Density of states near the Fermi level, lattice parameter a and formation energy in crystals of the CsCl type

The table lists the density of states near the Fermi level, lattice parameter a and formation energy of 7 crystals of the CsCl type. All values were calculated with PBE in GPAW.

<table>
<tr><th>crystal</th><th>DOS within 0.2 eV of the Fermi level (states/eV per atom)</th><th>a (Å)</th><th>formation energy (eV/atom)</th></tr>
<tr><td>OsSi</td><td>0.15</td><td>2.9582</td><td>-0.32</td></tr>
<tr><td>MgAg</td><td>0.29</td><td>3.3343</td><td>-0.25</td></tr>
<tr><td>NaIn</td><td>0.52</td><td>3.7809</td><td>-0.07</td></tr>
<tr><td>GaIn</td><td>0.42</td><td>3.5997</td><td>0.03</td></tr>
<tr><td>LuY</td><td>2.14</td><td>3.9662</td><td>0.12</td></tr>
<tr><td>InCu</td><td>0.40</td><td>3.2897</td><td>0.13</td></tr>
<tr><td>AgMo</td><td>1.40</td><td>3.2176</td><td>0.94</td></tr>
</table>

The formation energy is highest for AgMo, 0.94 eV/atom, and lowest for OsSi, -0.32 eV/atom. As a rule, the formation energy is higher where the density of states near the Fermi level is higher. The rule is not strict. Compare NaIn and InCu. The density of states near the Fermi level of NaIn is higher: 0.52 states/eV per atom against 0.40 states/eV per atom. But its formation energy is lower: -0.07 eV/atom against 0.13 eV/atom.